Below are 6 crystals that contain aluminium with their band gap, effective electron mass and effective hole mass, all computed at the WC level using PySCF. All crystal structures used here come from an earlier relaxation with r2SCAN.

| crystal | structure | band gap (eV) | electron mass (mₑ) | hole mass (mₑ) |
|---|---|---|---|---|
| Al3SbAs2 | P3m1 | 0.338 | 0.19 | 0.314 |
| GaAlP2 | P3m1 | 1.325 | 0.36 | 0.285 |
| Al2InAsP2 | P3m1 | 1.303 | 0.33 | 0.246 |
| Al5InAs5P | Pm | 1.159 | 0.36 | 0.231 |
| Al4In2As5P | Pm | 1.109 | 0.09 | 0.187 |
| GaAlSb2 | P3m1 | 0.342 | 0.04 | 0.077 |

Of all entries, GaAlP2 has the largest band gap, at 1.325 eV, and Al3SbAs2 the smallest, at 0.338 eV. On the whole, entries whose band gap is larger also show a larger effective electron mass. Al2InAsP2 runs against this trend: its band gap is larger than that of Al5InAs5P (1.303 eV against 1.159 eV), yet its effective electron mass, at 0.33 mₑ, is smaller than the 0.36 mₑ of Al5InAs5P. With almost equal band gaps, 0.338 eV for Al3SbAs2 and 0.342 eV for GaAlSb2, the two still differ clearly in effective electron mass: 0.19 mₑ against 0.04 mₑ.